This table gives the densities of states near the Fermi level of 18 crystals of three elements. The values come from revPBE calculations run in Quantum ESPRESSO. The crystal structures had been relaxed with PBE before these calculations. The mean atomic mass was taken from the formula, not from the calculations.

| crystal | structure | DOS within 0.2 eV of the Fermi level (states/eV per atom) | mean atomic mass (u) |
|---|---|---|---|
| ZrHfSi2 | P2_1/m | 0.25 | 81.5 |
| Ga3As2N | P3m1 | 0.10 | 62.2 |
| PbBiO2 | P6_3/mmc | 0.50 | 112.0 |
| BaReBi2 | I-4m2 | 0.81 | 185.4 |
| Lu6AuHg | Pm-3 | 1.13 | 180.9 |
| HgPdPb4 | I422 | 0.42 | 189.3 |
| Nb2WMo2 | I4/mmm | 0.54 | 112.3 |
| HgPtPb4 | I422 | 0.41 | 204.1 |
| Zr6Ga2Co | P-62m | 1.18 | 82.9 |
| Y2AlSi2 | Immm | 0.48 | 52.2 |
| Zr6Ga2Pt | P-62m | 1.07 | 98.0 |
| V3CrO6 | R3 | 1.27 | 30.1 |
| ScFePd | Imma | 0.89 | 69.1 |
| Pt4SiGe3 | Pm | 0.25 | 128.3 |
| Zr5CN4 | R-3m | 0.34 | 52.4 |
| Pt4Si3Ge | R3m | 0.22 | 117.2 |
| ScVSi4 | F222 | 0.43 | 34.7 |
| NbBC2 | R3m | 0.09 | 31.9 |

V3CrO6 has the highest density of states near the Fermi level, with 1.27 states/eV per atom. NbBC2 has the lowest, with 0.09 states/eV per atom. No clear link between the density of states near the Fermi level and the mean atomic mass appears in these data. Split the table by whether the crystals contain silicon. The 5 that do have a mean density of states near the Fermi level of 0.33 states/eV per atom. The others average 0.67 states/eV per atom.